### Values of formation energy, density of states at the Fermi level and mean nearest-neighbour distance for a set of crystals that contain tantalum

Here are 9 crystals that contain tantalum with their formation energy, density of states at the Fermi level and mean nearest-neighbour distance, calculated with PBE+D3(BJ) using the unnamed plane-wave code.

| crystal | structure | formation energy (eV/atom) | DOS at the Fermi level (states/eV per atom) | mean nearest-neighbour distance (Å) |
|---|---|---|---|---|
| Ta2CuP3F3 | Cm | −1.03 | 0.341 | 2.1564 |
| Ta2SeO3 | P3m1 | −1.81 | 1.348 | 2.1751 |
| TaMoSe2S2 | P3m1 | −0.90 | 0.494 | 2.4760 |
| Ta2SeS3 | P3m1 | −1.09 | 0.797 | 2.4870 |
| TaSnS4 | P2/m | −0.80 | 0.487 | 2.4871 |
| TaMoSe2S2 | P-6m2 | −0.94 | 0.460 | 2.4957 |
| TaSnSe2S2 | P3m1 | −0.55 | 0.486 | 2.5832 |
| TaSe2 | P6_3/mmc | −0.82 | 0.919 | 2.5935 |
| TaSnSe4 | P2/m | −0.54 | 0.490 | 2.6192 |

Looking at mean nearest-neighbour distance, TaSnSe4 comes out highest at 2.6192 Å and Ta2CuP3F3 lowest at 2.1564 Å. Broadly speaking, a crystal with a larger mean nearest-neighbour distance also has a higher formation energy, but the pattern is not strict. Against this, Ta2SeO3 has a larger mean nearest-neighbour distance than Ta2CuP3F3 (2.1751 Å against 2.1564 Å), while its formation energy is lower: −1.81 eV/atom against −1.03 eV/atom.